Birefringence, static permittivity and refractive index for a set of crystals of space group I-42d

The table lists the birefringence, static permittivity and refractive index of 14 crystals of space group I-42d, calculated with PBEsol in VASP.

| crystal | birefringence, extraordinary less ordinary index | static relative permittivity | long-wavelength refractive index |
|---|---|---|---|
| YGaN2 | -0.220 | 20.68 | 2.7 |
| Mg2SnO4 | -0.030 | 11.63 | 1.9 |
| Mg2TiO4 | -0.026 | 8.62 | 1.8 |
| Zn2SiO4 | -0.023 | 9.35 | 1.9 |
| NaAlTe2 | -0.019 | 9.15 | 2.4 |
| Si2GeN4 | -0.002 | 10.18 | 2.2 |
| SnO2 | 0.001 | 5.89 | 1.7 |
| Mg2SeS | 0.002 | 6.98 | 2.1 |
| ScInN2 | 0.012 | 12.26 | 2.6 |
| CaLa2S4 | 0.012 | 19.89 | 2.8 |
| LiYS2 | 0.051 | 7.34 | 2.1 |
| LiInS2 | 0.067 | 8.09 | 2.3 |
| MgSiN2 | 0.077 | 8.95 | 2.1 |
| Hf2GeN4 | 0.112 | 30.24 | 2.8 |

A higher static permittivity is mostly accompanied by a higher refractive index. For Mg2SnO4 and LiInS2 the trend does not hold: Mg2SnO4 has the higher static permittivity (11.63, 8.09 for LiInS2), and its refractive index of 1.9 is lower than the 2.3 of LiInS2. The 5 crystals that contain nitrogen have a mean static permittivity of 16.46, against 9.66 for the remainder.